The band gap, static permittivity and mean nearest-neighbour distance given here for 19 crystals that contain bromine are calculated values (r2SCAN, the unnamed code).

```json
[
  {"crystal": "CsBr (CsCl type)", "band gap (eV)": 5.190, "static relative permittivity": 7.2, "mean nearest-neighbour distance (Å)": 3.744},
  {"crystal": "Cs2IBr (R-3m)", "band gap (eV)": 4.461, "static relative permittivity": 5.1, "mean nearest-neighbour distance (Å)": 3.732},
  {"crystal": "Cs2BrCl (R-3m)", "band gap (eV)": 5.062, "static relative permittivity": 5.3, "mean nearest-neighbour distance (Å)": 3.552},
  {"crystal": "K4Br3Cl (Im-3m)", "band gap (eV)": 4.960, "static relative permittivity": 9.1, "mean nearest-neighbour distance (Å)": 3.403},
  {"crystal": "K4Br3Cl (Pm-3m)", "band gap (eV)": 5.212, "static relative permittivity": 5.1, "mean nearest-neighbour distance (Å)": 3.269},
  {"crystal": "Cs2BrF (R-3m)", "band gap (eV)": 4.974, "static relative permittivity": 7.1, "mean nearest-neighbour distance (Å)": 3.210},
  {"crystal": "Ba2IBrF2 (P4mm)", "band gap (eV)": 4.899, "static relative permittivity": 8.8, "mean nearest-neighbour distance (Å)": 2.944},
  {"crystal": "Cs2ZrBr6 (Fm-3m)", "band gap (eV)": 3.171, "static relative permittivity": 6.6, "mean nearest-neighbour distance (Å)": 2.917},
  {"crystal": "Ag2BrCl (P4/mmm)", "band gap (eV)": 1.179, "static relative permittivity": 13.1, "mean nearest-neighbour distance (Å)": 2.825},
  {"crystal": "Cs2PtBr6 (Fm-3m)", "band gap (eV)": 1.605, "static relative permittivity": 5.7, "mean nearest-neighbour distance (Å)": 2.790},
  {"crystal": "CsKPdBr4 (Pmmm)", "band gap (eV)": 1.548, "static relative permittivity": 5.0, "mean nearest-neighbour distance (Å)": 2.775},
  {"crystal": "LiBr (rock salt)", "band gap (eV)": 5.873, "static relative permittivity": 14.5, "mean nearest-neighbour distance (Å)": 2.740},
  {"crystal": "AgBr (zinc blende)", "band gap (eV)": 1.534, "static relative permittivity": 6.4, "mean nearest-neighbour distance (Å)": 2.704},
  {"crystal": "MgBr2 (rutile)", "band gap (eV)": 4.016, "static relative permittivity": 9.4, "mean nearest-neighbour distance (Å)": 2.650},
  {"crystal": "Li2BrCl (P4/mmm)", "band gap (eV)": 6.446, "static relative permittivity": 38.7, "mean nearest-neighbour distance (Å)": 2.649},
  {"crystal": "Li2BrCl (P3m1)", "band gap (eV)": 5.806, "static relative permittivity": 4.6, "mean nearest-neighbour distance (Å)": 2.405},
  {"crystal": "Rb2IBrO6 (R3m)", "band gap (eV)": 3.812, "static relative permittivity": 6.7, "mean nearest-neighbour distance (Å)": 2.006},
  {"crystal": "KBrO3 (R3m)", "band gap (eV)": 4.200, "static relative permittivity": 6.3, "mean nearest-neighbour distance (Å)": 1.907},
  {"crystal": "K2BrClO6 (R3m)", "band gap (eV)": 4.842, "static relative permittivity": 5.9, "mean nearest-neighbour distance (Å)": 1.839}
]
```

Sorting the crystals by band gap does not produce any clear ordering in static permittivity. The mean static permittivity is 19.3 over the 3 entries that contain lithium and 7.0 over all other entries. Li2BrCl (P4/mmm) has the highest static permittivity of all entries, 38.7, while Li2BrCl (P3m1) has the lowest static permittivity, 4.6.